This table covers 13 crystals of space group Pmc2_1. Its columns give the shear modulus and maximum zone-centre phonon frequency without LO shift. The numbers come from SevenNet-0 calculations run in SevenNet.

```
crystal     shear modulus (GPa)  max. phonon at Γ, no LO shift (cm⁻¹)
Cu2BrCl                   11.32                                238.77
Ni3PtGe4                  30.85                                239.47
PdPtSiGe                  13.34                                325.94
PtRuSiGe                  26.50                                328.15
Ir4Si3Ge                  28.31                                346.32
VNiRu2Si2                 43.31                                348.50
Ni4Si3Ge                  36.79                                357.20
HfNbCo2Si2                55.07                                378.92
Co4Si3Ge                  62.53                                385.26
TiWSi2                    51.97                                390.96
HfCo2MoSi2                58.04                                394.45
HfWSi2                    49.49                                404.58
ZrWSi2                    48.05                                404.71
```

The shear modulus is highest for Co4Si3Ge. Its value is 62.53 GPa. The shear modulus is lowest for Cu2BrCl. Its value is 11.32 GPa. Now compare the maximum zone-centre phonon frequency without LO shift with the shear modulus. Crystals with a higher maximum zone-centre phonon frequency without LO shift mostly have a higher shear modulus as well. This is a tendency, not a strict rule. Not every crystal follows this trend. Compare ZrWSi2 with Co4Si3Ge. ZrWSi2 has the higher maximum zone-centre phonon frequency without LO shift of the two, 404.71 cm⁻¹ against 385.26 cm⁻¹. Yet its shear modulus is lower, 48.05 GPa against 62.53 GPa. Here is one more case that does not follow the tendency. It concerns PtRuSiGe and Ni3PtGe4. PtRuSiGe has a higher maximum zone-centre phonon frequency without LO shift than Ni3PtGe4 (328.15 cm⁻¹ and 239.47 cm⁻¹). But PtRuSiGe has a lower shear modulus (26.50 GPa and 30.85 GPa).